Below are the mean nearest-neighbour distance and formation energy of 8 crystals of space group P2_1. They were calculated with PBEsol. The program was VASP 6.6.1. The formula of each crystal gives its mean atomic mass. No calculation is involved in that value.

```
crystal     mean atomic mass (u)  mean nearest-neighbour distance (Å)  formation energy (eV/atom)
Pt2Bi3P                    174.7                                 2.57                       -0.25
Pt2Bi3As                   182.0                                 2.65                       -0.26
Pt2Bi3Sb                   189.8                                 2.72                       -0.30
Pd2Bi2TeSe                 139.6                                 2.68                       -0.37
CoPtSiGe                    88.7                                 2.38                       -0.37
AlInAg2Se4                  84.2                                 2.46                       -0.40
LiAgCO3                     29.1                                 1.54                       -1.34
BaSrSn2O4                   65.8                                 2.21                       -2.08
```

Where the formation energy is higher, the mean atomic mass is usually higher too. Compare Pt2Bi3P with Pt2Bi3Sb. The formation energy is higher for Pt2Bi3P (-0.25 eV/atom against -0.30 eV/atom). The mean atomic mass is lower for Pt2Bi3P (174.7 u against 189.8 u). This runs against the tendency. The mean formation energy is -0.29 eV/atom for the 4 crystals that contain bismuth. It is -1.05 eV/atom for all other crystals.